**Results for films that contain tellurium: mean nearest-neighbour distance and surface energy**

This memo covers 11 films that contain tellurium. For each, mean nearest-neighbour distance and surface energy were calculated with PET-OMAD-S, using UPET.

| crystal | crystal structure | film | mean nearest-neighbour distance (Å) | surface energy (J/m²) |
|---|---|---|---|---|
| Cs2Te(110) | Pnma | 9.7 Å | 3.67 | 0.149 |
| CdHg2Te3(11-20) | P3m1 | 6.9 Å | 2.77 | 0.206 |
| Sc2GeTe4(100) | I-4m2 | 5.8 Å | 2.76 | 0.238 |
| Zn2TeSe(11-20) | P3m1 | 10.3 Å | 2.45 | 0.259 |
| BiSbTe4(010) | C2/m | 4.6 Å | 2.81 | 0.273 |
| MgZnHgTe3(100) | Imm2 | 6.7 Å | 2.69 | 0.282 |
| CaTe(001) | rock salt | 12.6 Å | 3.11 | 0.319 |
| GaCuTe2(110) | I-42d | 6.5 Å | 2.54 | 0.327 |
| AlCuTe2(110) | I-42d | 10.8 Å | 2.55 | 0.370 |
| Bi3SbTe5Se(010) | Cm | 8.6 Å | 2.82 | 0.375 |
| AuSbTe2(11-20) | R3m | 6.2 Å | 2.77 | 0.434 |

- The mean nearest-neighbour distance of Cs2Te(110) is the largest in the set (3.67 Å). The mean nearest-neighbour distance of Zn2TeSe(11-20) is the smallest (2.45 Å).
- The surface energy does not follow the mean nearest-neighbour distance in any clear way in this set.
- A similar mean nearest-neighbour distance does not mean a similar surface energy. BiSbTe4(010) and AuSbTe2(11-20) show 2.81 Å and 2.77 Å, but 0.273 J/m² and 0.434 J/m².